The table lists 10 films that contain nitrogen together with their surface energy and minimum direct gap. All values were calculated with PBEsol in Quantum ESPRESSO.

| crystal | crystal structure | film | surface energy (J/m²) | minimum direct gap (eV) |
|---|---|---|---|---|
| Si2N2O(010) | Cmc2_1 | 11.0 Å | 2.176 | 3.3 |
| Sc2InN3(010) | Immm | 4.5 Å | 1.084 | 1.6 |
| Sc4InN5(010) | Immm | 9.0 Å | 1.214 | 0.7 |
| MgCd2C3N6(010) | C2/m | 5.2 Å | 0.524 | 2.4 |
| MgSiN2(110) | I-42d | 11.4 Å | 2.202 | 2.9 |
| In2SbN(11-20) | R3m | 3.9 Å | 0.236 | 1.1 |
| Sc4AlN5(110) | I4/m | 14.7 Å | 2.165 | 0.6 |
| Sc3Al2N5(100) | C2/m | 17.6 Å | 3.099 | 0.9 |
| Sr3AlN3(0001) | P6_3/m | 13.3 Å | 0.584 | 0.6 |
| ScGaN2(11-20) | P3m1 | 8.4 Å | 1.459 | 1.9 |

We find no clear trend connecting surface energy and minimum direct gap for these crystals. A useful pair is MgSiN2(110) and Sc4AlN5(110). Their surface energy is almost equal (2.202 J/m² and 2.165 J/m²), but the minimum direct gap is 2.9 eV for MgSiN2(110) and 0.6 eV for Sc4AlN5(110). For the surface energy, a mean of 0.845 J/m² holds for the 3 crystals that contain indium, and a mean of 1.744 J/m² for the others.